### Calculated ionisation energy and band gap of sheets that contain selenium

Please find below the ionisation energy and band gap of 8 sheets that contain selenium, which I calculated with PBE+D3 in SIESTA 5.4.2. The structures were not relaxed in these calculations but had been relaxed with PBE+D3(BJ) before.

| crystal | form | ionisation energy (eV) | band gap (eV) |
|---|---|---|---|
| GaSe | single layer | 5.813 | 2.190 |
| MgSbSe3 | 3 layers | 5.938 | 0.925 |
| Bi5SbTe8Se | 2 layers | 4.907 | 0.551 |
| GeSnSe4 | single layer | 5.710 | 0.334 |
| Ga3In3Se4S2 | single layer | 5.905 | 1.865 |
| InSe | single layer | 5.995 | 1.769 |
| Bi2Se3 | single layer | 6.010 | 1.020 |
| Ga5In3Se8 | single layer | 5.798 | 1.869 |

Across these crystals, the band gap and the ionisation energy vary without any clear relation to each other. Taking separately the 3 crystals that contain gallium, I find a mean band gap of 1.975 eV, compared with 0.920 eV for the other crystals. Of the crystals in the table, GaSe has the largest band gap, at 2.190 eV, and GeSnSe4 has the smallest band gap, at 0.334 eV.